For 15 films that contain rubidium, the ionisation energy and minimum direct gap were calculated with HSE06@PBE using GPAW 26.7.0, and the results are collected in the table below. The geometries used here were obtained from an earlier relaxation with PBEsol.

```
crystal             crystal structure                     film  ionisation energy (eV)  minimum direct gap (eV)
RbLiF2(001)                      C2/c                    7.7 Å                     7.8                      7.1
CsRbCl2(10-10)                  P-3m1                   16.0 Å                     7.3                      5.9
RbC2N3(100)                      Pbcm                    8.6 Å                     7.0                      5.7
Rb2IBr(110)                    P4/mmm                   10.6 Å                     6.4                      5.0
Cs2RbI3(110)                   I4/mmm                   15.1 Å                     6.2                      4.8
Rb3I2Br(110)                   P4/mmm                    9.1 Å                     5.7                      4.2
RbInS2(110)                     I-42d                    7.8 Å                     5.6                      3.1
Rb2S3(100)                     Cmc2_1                    3.7 Å                     5.2                      2.7
Cs2RbKS6(010)                      Cm                   11.4 Å                     5.1                      2.5
Rb2Tl3I5(110)                       –  15 Å, Rb at the surface                     5.1                      2.8
Rb2CaH4(001)                   I4/mmm                    7.3 Å                     4.7                      4.2
Rb4HCl3(110)                   P4/mmm                    9.7 Å                     4.6                      4.0
Rb2K3Bi5S10(11-20)                  –  10 Å, Rb at the surface                     4.6                      1.9
RbAuO(110)                     I4/mmm                   14.0 Å                     4.4                      2.9
CsRbSe(100)                    P4/nmm                    5.7 Å                     3.6                      2.3
```

In terms of ionisation energy, the extremes are RbLiF2(001) (7.8 eV) and CsRbSe(100) (3.6 eV). There is a broad tendency for a larger minimum direct gap to go with a higher ionisation energy. Compare Rb4HCl3(110) with Rb2S3(100): the former has the larger minimum direct gap, at 4.0 eV against 2.7 eV, but its ionisation energy of 4.6 eV is lower than the 5.2 eV of Rb2S3(100). RbAuO(110) and Cs2RbKS6(010) provide a further counter-example. The minimum direct gap is larger for RbAuO(110) than for Cs2RbKS6(010), at 2.9 eV and 2.5 eV respectively, whereas the ionisation energy of RbAuO(110) (4.4 eV) is lower than that of Cs2RbKS6(010) (5.1 eV).